### Table of change in volume per atom, distance to the site's neighbours and substitution energy for palladium-doped crystals

Calculated values of change in volume per atom, distance to the site's neighbours and substitution energy for 15 palladium-doped crystals follow. Method: PET-OMAD-S, program: UPET.

<table>
<tr><th>crystal</th><th>crystal structure</th><th>defect</th><th>change in volume (%)</th><th>mean distance to neighbours (Å)</th><th>substitution energy (eV)</th></tr>
<tr><td>Al5Ag</td><td>C2/m</td><td>Pd-doped, cell of 36 atoms</td><td>−1.03</td><td>2.80</td><td>−1.5</td></tr>
<tr><td>Al2NiAgRu</td><td>I4mm</td><td>Pd-doped, cell of 25 atoms</td><td>0.43</td><td>2.68</td><td>−1.2</td></tr>
<tr><td>AlCu3Ag3Sn</td><td>Pm</td><td>Pd-doped, cell of 32 atoms</td><td>0.40</td><td>2.81</td><td>−0.9</td></tr>
<tr><td>BaCu2As2</td><td>I4/mmm</td><td>Pd-doped, cell of 25 atoms</td><td>0.40</td><td>2.51</td><td>−0.6</td></tr>
<tr><td>MgCu4Sn</td><td>F-43m</td><td>Pd-doped, cell of 24 atoms</td><td>1.41</td><td>2.57</td><td>−0.5</td></tr>
<tr><td>InCu2Ag3</td><td>P-6m2</td><td>Pd-doped, cell of 24 atoms</td><td>−0.71</td><td>2.86</td><td>−0.2</td></tr>
<tr><td>Pt</td><td>fcc</td><td>Pd-doped, cell of 27 atoms</td><td>−0.16</td><td>2.76</td><td>−0.1</td></tr>
<tr><td>Ti6AuIr</td><td>Pm-3</td><td>Pd-doped, cell of 32 atoms</td><td>−0.31</td><td>2.80</td><td>0.1</td></tr>
<tr><td>TiPt3</td><td>P6_3/mmc</td><td>Pd-doped, cell of 32 atoms</td><td>−0.10</td><td>2.75</td><td>0.2</td></tr>
<tr><td>In2Pt</td><td>antifluorite</td><td>Pd-doped, cell of 24 atoms</td><td>−0.09</td><td>2.75</td><td>0.2</td></tr>
<tr><td>Rh</td><td>fcc</td><td>Pd-doped, cell of 27 atoms</td><td>0.32</td><td>2.69</td><td>0.3</td></tr>
<tr><td>Ir</td><td>fcc</td><td>Pd-doped, cell of 27 atoms</td><td>0.09</td><td>2.73</td><td>0.4</td></tr>
<tr><td>PtMo3</td><td>Pm-3n</td><td>Pd-doped, cell of 32 atoms</td><td>−0.07</td><td>2.77</td><td>0.7</td></tr>
<tr><td>HfN</td><td>rock salt</td><td>Pd-doped, cell of 32 atoms</td><td>0.80</td><td>2.40</td><td>4.5</td></tr>
<tr><td>Li2NbOsO6</td><td>R3</td><td>Pd-doped, cell of 40 atoms</td><td>1.43</td><td>2.12</td><td>4.6</td></tr>
</table>

Pd-doped InCu2Ag3 has the largest distance to the site's neighbours in the table, 2.86 Å, and Pd-doped Li2NbOsO6 the smallest, 2.12 Å. As a rule, the entries with larger changes in volume per atom show smaller distances to the site's neighbours. The trend breaks for Pd-doped AlCu3Ag3Sn and Pd-doped TiPt3. Although the change in volume per atom of Pd-doped AlCu3Ag3Sn is larger, at 0.40 % against −0.10 %, its distance to the site's neighbours of 2.81 Å is larger than the 2.75 Å of Pd-doped TiPt3. Energies are given for neutral defects, with atoms exchanged with the pure elements.